The formation energy and band gap of crystals of space group Cm that contain oxygen

Using GPAW at the PBEsol level, the formation energy and band gap were worked out for 12 crystals of space group Cm that contain oxygen, as the table shows. Unlike the other columns, the mean atomic mass required no calculation beyond the formula.

```
crystal     mean atomic mass (u)  formation energy (eV/atom)  band gap (eV)
Mg6ZnCdO8                   28.2                      -2.286           2.07
Mg3Zn2SnO6                  34.9                      -1.959           1.08
Sc2FeSbO6                   36.4                      -2.257           0.60
CaZn3O4                     37.5                      -1.764           1.30
ZnNiO2                      39.0                      -0.915           0.00
Sc2Cd3SnO8                  48.1                      -2.013           1.08
Ta3VO10                     53.8                      -2.523           0.77
Lu2TiNbO7                   54.8                      -3.157           0.00
BaSrSb2O6                   56.4                      -2.092           0.81
BaTaNb2O6                   60.0                      -2.347           0.00
Ta2FeBiO8                   62.9                      -2.174           0.18
LaLu3Y2O9                   65.7                      -3.537           3.69
```

In this table, the mean atomic mass and the band gap showed no clear relation to each other.